Ionisation energy and minimum direct gap in a set of films that contain lead

The following table holds calculated values. It gives the ionisation energy and minimum direct gap for 9 films that contain lead. The calculations used LDA in GPAW. Before these calculations, the structures were relaxed with another method. That method was PBEsol.

| crystal | crystal structure | film | ionisation energy (eV) | minimum direct gap (eV) |
|---|---|---|---|---|
| WPbO4(001) | I4_1/a | 11.9 Å | 7.4 | 2.9 |
| ZrTiPb2O6(010) | Amm2 | 16.0 Å | 5.8 | 2.3 |
| Pb2TeSe(11-20) | R-3m | 4.4 Å | 4.8 | 1.3 |
| SiGePbC(11-20) | R3m | 3.8 Å | 4.9 | 0.8 |
| PbTe(001) | – | 10 Å, Pb at the surface | 4.6 | 0.8 |
| SnPbTeSe(11-20) | R3m | 8.8 Å | 4.8 | 0.8 |
| Sn2Pb3Te3Se2(010) | Imm2 | 6.3 Å | 4.2 | 0.7 |
| Pb2SeS(110) | P2/m | 3.7 Å | 4.2 | 0.4 |
| Sn2PbTe3(001) | – | 10 Å, Sn at the surface | 4.4 | 0.4 |

Of the crystals in the table, 5 contain tellurium. For these, the ionisation energy averages 4.6 eV. For the rest, it averages 5.6 eV. As a rule, a larger minimum direct gap goes with a higher ionisation energy in this table. Pb2TeSe(11-20) and SiGePbC(11-20) go against this tendency. The minimum direct gap of Pb2TeSe(11-20) is larger, at 1.3 eV against 0.8 eV. Yet its ionisation energy is lower, at 4.8 eV against 4.9 eV.